Below you'll find the densities of 6 crystals of two elements. Everything was calculated in ABACUS at the M06-L level. The mean atomic mass is fixed by the formula alone and isn't an output of the calculations.

| crystal | density (g/cm³) | mean atomic mass (u) |
|---|---|---|
| SnSe2 (CdI2 type) | 5.65 | 92 |
| ZnSe (zinc blende) | 5.17 | 72 |
| GaP (zinc blende) | 4.13 | 50 |
| InP (zinc blende) | 4.65 | 73 |
| MgO (rock salt) | 3.46 | 20 |
| NaCl (rock salt) | 2.06 | 29 |

There's a general trend here: the higher the density, the higher the mean atomic mass, more or less. It doesn't hold for ZnSe compared with InP. Its density is higher (5.17 g/cm³ against 4.65 g/cm³), yet its mean atomic mass, at 72 u, is lower than that of InP, at 73 u. Even though the atoms of InP are heavier, it is the less dense of the two, because they take up more room: 26.1 Å³ per atom against 23.2 Å³ for ZnSe. The range of density runs from 2.06 g/cm³ for NaCl up to 5.65 g/cm³ for SnSe2.